Computed lattice parameter a, heat capacity at 300 K and lattice thermal conductivity at 300 K across crystals of space group R-3m that contain sulfur

Here you will find 9 crystals of space group R-3m that contain sulfur with their lattice parameter a, heat capacity at 300 K and lattice thermal conductivity at 300 K, each value calculated using PBEsol as implemented in VASP.

| crystal | a (Å) | isobaric heat capacity at 300 K (J/(K·mol of atoms)) | lattice thermal conductivity at 300 K (W/(m K)) |
|---|---|---|---|
| NaInS2 | 3.800 | 23.89 | 2.7 |
| KBiS2 | 4.090 | 24.49 | 2.1 |
| RbLuS2 | 3.936 | 23.93 | 4.6 |
| KYS2 | 3.995 | 23.77 | 4.9 |
| InTlS2 | 3.845 | 24.44 | 1.3 |
| YTlS2 | 3.961 | 24.20 | 2.2 |
| RbScS2 | 3.810 | 23.60 | 4.4 |
| TlBiS2 | 4.085 | 24.83 | 1.2 |
| KLaS2 | 4.242 | 24.14 | 3.6 |

Crystals with a higher lattice thermal conductivity at 300 K tend to have a lower heat capacity at 300 K, though the trend has exceptions. Compare KBiS2 with InTlS2. The lattice thermal conductivity at 300 K is 2.1 W/(m K) for KBiS2 and 1.3 W/(m K) for InTlS2, so KBiS2 has the higher lattice thermal conductivity at 300 K. Even so, its heat capacity at 300 K is higher: 24.49 J/(K·mol of atoms) against 24.44 J/(K·mol of atoms). If you separate out the 3 crystals that contain thallium, their mean lattice thermal conductivity at 300 K comes to 1.6 W/(m K). The remaining crystals have a mean of 3.7 W/(m K).